Calculated density, longitudinal speed of sound, volume per atom and shear modulus of crystals that contain boron

The values below are density, longitudinal speed of sound, volume per atom and shear modulus of 7 crystals that contain boron, computed with PET-OMAD-S as implemented in UPET.

```
crystal     structure  density (g/cm³)  longitudinal speed of sound (km/s)  volume per atom (Å³)  shear modulus (GPa)
Al3Ga2BAs6       P3m1            4.422                                5.32                  21.3                   39
GaBAs2           P3m1            5.344                                5.47                  17.9                   53
ScAlGaBP4          Pm            3.117                                6.22                  18.4                   33
BSi2Sb          I-42d            4.316                                6.28                  18.2                   57
Hf2VB6           R-3m            9.574                                7.38                   9.1                  212
HfVB4            Immm            8.594                                7.88                   8.8                  222
RbBC7            Amm2            2.422                                8.73                  13.7                   65
```

Of all entries, HfVB4 has the highest shear modulus, 222 GPa, and ScAlGaBP4 the lowest, 33 GPa. Crystals with a larger volume per atom mostly have a lower shear modulus, though not without exception.

Against this tendency, Al3Ga2BAs6 combines a larger volume per atom than ScAlGaBP4 (21.3 Å³ against 18.4 Å³) with a shear modulus that is higher (39 GPa against 33 GPa). A mean shear modulus of 42 GPa holds for the 3 crystals that contain gallium, and a mean of 139 GPa for all others.